# Calculated distance to the site's neighbours and change in volume per atom for zinc-doped crystals

I ran GFN1-xTB calculations in tblite for 16 zinc-doped crystals. The table gives their distance to the site's neighbours and change in volume per atom.

\begin{tabular}{lrrrr}
\hline
crystal & crystal structure & defect & mean distance to neighbours (Å) & change in volume (\%) \\
\hline
Ga6BiAs5 & Cm & Zn-doped, cell of 36 atoms & 2.5913 & -0.42 \\
Al3Ga3SbAs3P2 & P31m & Zn-doped, cell of 36 atoms & 2.5452 & -0.16 \\
Al3Ga2SbAs4 & R3m & Zn-doped, cell of 40 atoms & 2.5519 & -0.10 \\
AlGa5As6 & P3m1 & Zn-doped, cell of 36 atoms & 2.5573 & -0.02 \\
Al2Ga3As5 & Imm2 & Zn-doped, cell of 30 atoms & 2.5419 & 0.13 \\
GaAl3As4 & P-43m & Zn-doped, cell of 32 atoms & 2.5272 & 0.16 \\
GaAlAs2 & Cm & Zn-doped, cell of 32 atoms & 2.5485 & 0.17 \\
Al5Ga2As7 & C2 & Zn-doped, cell of 28 atoms & 2.5472 & 0.24 \\
Ga3AlAs4 & I222 & Zn-doped, +0.5\% biaxial strain in the (100) plane, cell of 32 atoms & 2.5449 & 0.37 \\
Al5As2P3 & I-4m2 & Zn-doped, cell of 50 atoms & 2.5443 & 0.53 \\
GaAlP2 & Pmc2\_1 & Zn-doped, cell of 32 atoms & 2.5396 & 0.77 \\
Al2AsP & R3m & Zn-doped, −1.2\% biaxial strain in the (0001) plane, cell of 28 atoms & 2.5250 & 0.87 \\
Al3AsP2 & Imm2 & Zn-doped, cell of 30 atoms & 2.5525 & 0.93 \\
AlInP2 & I-4m2 & Zn-doped, cell of 32 atoms & 2.5629 & 0.96 \\
Al4InAs2P3 & Imm2 & Zn-doped, cell of 30 atoms & 2.5853 & 1.04 \\
BAs & zinc blende & Zn-doped, cell of 32 atoms & 2.2722 & 3.97 \\
\hline
\end{tabular}

The change in volume per atom of Zn-doped BAs is the largest here, 3.97 %. The change in volume per atom of Zn-doped Ga6BiAs5 is the smallest, -0.42 %. In this set, the change in volume per atom doesn't follow the distance to the site's neighbours in any clear direction.